**Densities of states near the Fermi level of crystals that contain lanthanum, calculated values**

Here are the calculated densities of states near the Fermi level for 12 crystals that contain lanthanum, obtained with revPBE in FLEUR. The crystal structures had been relaxed with PBEsol before these calculations. The mean atomic mass is not an output of the calculations but is fixed by the formula.

| crystal | structure | DOS within 0.2 eV of the Fermi level (states/eV per atom) | mean atomic mass (u) |
|---|---|---|---|
| LaB6 | Pm-3m | 0.1 | 29 |
| La2MnAlO6 | C2/m | 0.1 | 46 |
| LaFeO3 | R-3c | 0.5 | 49 |
| La2CuO4 | I4/mmm | 0.2 | 58 |
| LaCrGe3 | P6_3/mmc | 0.3 | 82 |
| LaMgAg2 | Heusler | 0.9 | 95 |
| LaGa | Cmcm | 0.9 | 104 |
| La2Ni2I | P-6m2 | 0.9 | 104 |
| La2Co2I | P-6m2 | 0.8 | 105 |
| LaIr2Si2 | I4/mmm | 0.4 | 116 |
| LaIn3 | Cu3Au type | 0.5 | 121 |
| La6AlSn | P4/mmm | 1.4 | 122 |

Of the crystals, 3 contain oxygen. Their mean density of states near the Fermi level is 0.3 states/eV per atom, that of the others 0.7 states/eV per atom. As a tendency, a higher density of states near the Fermi level goes with a higher mean atomic mass. LaMgAg2 and LaIr2Si2 go against this. The density of states near the Fermi level of LaMgAg2 is higher (0.9 states/eV per atom against 0.4 states/eV per atom), but its mean atomic mass is lower (95 u against 116 u).